Formation energy and minimum optical phonon frequency across crystals that contain cadmium

Table below has 9 crystals that contain cadmium. Columns: formation energy and minimum optical phonon frequency. All values calculated with rVV10 in the unnamed plane-wave code.

\begin{tabular}{lrrr}
\hline
crystal & structure & formation energy (eV/atom) & min. optical phonon at Γ (cm⁻¹) \\
\hline
CdGe2Br6 & P-3m1 & -0.964 & 17.6 \\
CdNiCl4 & C2/m & -1.041 & 73.6 \\
Cd3SnTe2Se2 & Pm & -0.372 & 14.5 \\
CdGeSe3 & R3m & -0.188 & -32.5 \\
Cd4Te2SeS & Pmm2 & -0.370 & 29.7 \\
CdSnBr4 & P4/nmm & -0.777 & -53.9 \\
CdSb4Te7 & P-3m1 & -0.151 & 18.7 \\
CdI2 & R-3m & -0.913 & 18.0 \\
CdCoSe2 & P-4m2 & -0.012 & 44.3 \\
\hline
\end{tabular}

Largest value of formation energy is for CdCoSe2 (-0.012 eV/atom). Smallest is for CdNiCl4 (-1.041 eV/atom). Checked minimum optical phonon frequency against formation energy. No clear relation in this set. Average formation energy: -0.235 eV/atom over the 4 crystals that contain selenium, -0.769 eV/atom over all others.

A minus sign on a phonon frequency means the frequency is imaginary. In that case the structure is not stable in this form.